**Calculated band gap and mean nearest-neighbour distance of films that contain gallium**

The following table covers 15 films that contain gallium. The band gap and mean nearest-neighbour distance given there were calculated in VASP 6.6.1 with PBE.

```
crystal            crystal structure                     film  band gap (eV)  mean nearest-neighbour distance (Å)
Cs2GaAgF6(110)                 Fm-3m                    6.4 Å          2.747                                2.184
AlGa5N6(10-10)                  P31m                   14.4 Å          1.938                                1.914
GaN(110)                 zinc blende                    9.6 Å          1.451                                1.925
GaAlP2(010)                   Pmc2_1                   20.2 Å          1.368                                2.358
Sc2GaN3(010)                    Immm                    4.5 Å          1.349                                2.141
GaIn2As2P(100)                 I-4m2                    4.2 Å          1.310                                2.490
Al3Ga2As3P2(100)                Imm2                    8.0 Å          1.227                                2.390
GaInAs2(11-20)                  P3m1                    8.4 Å          1.112                                2.519
Al3GaSb2P2(11-20)                R3m                    8.3 Å          0.942                                2.477
Al4GaP5(100)                     I-4                   17.4 Å          0.938                                2.349
YSc3Ga2In3N9(010)                  –   7 Å, Ga at the surface          0.381                                2.215
Ga4InSb5(11-20)                  R3m                    6.7 Å          0.181                                2.705
Ga2Au3Sn(001)                      –  10 Å, Sn at the surface          0.000                                2.669
Zn2GaNi3(110)                 P4/mmm                    5.9 Å          0.000                                2.451
CaGa2As2(11-20)                 R-3m                    6.1 Å          0.000                                2.535
```

The mean nearest-neighbour distance and the band gap tend to move in opposite directions: crystals with a larger mean nearest-neighbour distance mostly show a smaller band gap. For GaIn2As2P(100) and YSc3Ga2In3N9(010) the tendency is reversed. The mean nearest-neighbour distance is 2.490 Å for GaIn2As2P(100) and 2.215 Å for YSc3Ga2In3N9(010), while the band gap is 1.310 eV and 0.381 eV, so that the band gap of GaIn2As2P(100) is larger despite its larger mean nearest-neighbour distance. Cs2GaAgF6(110) and YSc3Ga2In3N9(010) have nearly the same mean nearest-neighbour distance (2.184 Å and 2.215 Å) but clearly different values of band gap (2.747 eV and 0.381 eV).